### Density and Fermi velocity calculated for crystals with the antifluorite structure

Calculations with HSE06, run in VASP, gave the density and Fermi velocity of 8 crystals with the antifluorite structure, which are listed in the table.

```
crystal  density (g/cm³)  mean Fermi velocity (×10⁵ m/s)
Cu2Ge               7.24                          12.718
Al2Pt               8.04                          12.100
Al2Ir               8.17                          10.112
Al2Ru               5.27                           9.700
Al2Co               4.30                           7.838
Pd2Si               8.75                           7.222
Ni2Si               6.69                           6.736
Pt2Si              15.13                           6.515
```

No clear connection between the Fermi velocity and the density was found in this set. For Ni2Si 6.736 ×10⁵ m/s, Pd2Si 7.222 ×10⁵ m/s, Pt2Si 6.515 ×10⁵ m/s, which differed only in one element taken from further down the same group, the Fermi velocity did not rise or fall consistently.